Calculations with optPBE-vdW in VASP supply the volume per atom, band gap and density of 11 crystals that contain carbon, which the following table sets side by side.

```
crystal      structure  volume per atom (Å³)  band gap (eV)  density (g/cm³)
H2C6S2I2O          P-1                 17.74           0.00             2.94
C4S3N5             P-1                 14.25           0.00             2.08
Se3C4N5            P-1                 15.46           0.00             3.18
Hf4C3O            Cmmm                 12.49           0.00            12.73
CO         zinc blende                 10.58           0.00             2.20
TiTa2AlC2     P6_3/mmc                 13.17           0.00             9.68
Ti4C3O            Cmmm                 10.19           0.00             4.96
CuCSN           P6_3mc                 17.72           2.12             2.85
Ti2AlC        P6_3/mmc                 14.09           0.00             3.97
LaCO              C2/m                 17.48           3.00             5.29
CO               P2_13                 21.03           5.88             1.11
```

Crystals with a larger volume per atom mostly have a larger band gap as well. The trend does not hold for H2C6S2I2O and LaCO. The volume per atom of H2C6S2I2O (17.74 Å³) exceeds that of LaCO (17.48 Å³), while the band gap of H2C6S2I2O (0.00 eV) is smaller than the 3.00 eV of LaCO. With a volume per atom of 17.74 Å³ against 17.48 Å³, H2C6S2I2O and LaCO look alike, yet their band gaps differ clearly: 0.00 eV for H2C6S2I2O, 3.00 eV for LaCO.